### On the electron affinity, band gap and ionisation energy of films with (11-20) faces

For 6 films with (11-20) faces, the electron affinity, band gap and ionisation energy were calculated with revPBE, using GPAW. The results are collected in the following table. The crystal structures had been relaxed beforehand with PBE.

| crystal | crystal structure | film | electron affinity (eV) | band gap (eV) | ionisation energy (eV) |
|---|---|---|---|---|---|
| GaAlSb2(11-20) | R3m | 8.8 Å | 3.669 | 0.8 | 4.48 |
| AlGaSbP(11-20) | P3m1 | 4.1 Å | 3.708 | 1.7 | 5.36 |
| MgZnO2(11-20) | P3m1 | 6.6 Å | 3.352 | 2.3 | 5.63 |
| MgHgS2(11-20) | R3m | 8.3 Å | 4.317 | 1.8 | 6.09 |
| BN(11-20) | wurtzite | 7.7 Å | 2.475 | 4.0 | 6.50 |
| CaClF(11-20) | P6_3/mmc | 5.9 Å | 1.659 | 4.9 | 6.59 |

The largest band gap in the table was that of CaClF(11-20), 4.9 eV, and the smallest was that of GaAlSb2(11-20), 0.8 eV. Crystals with a higher ionisation energy tended to have a larger band gap as well. This did not hold for MgHgS2(11-20) and MgZnO2(11-20). The ionisation energy of MgHgS2(11-20) was higher (6.09 eV against 5.63 eV), while its band gap was smaller (1.8 eV against 2.3 eV).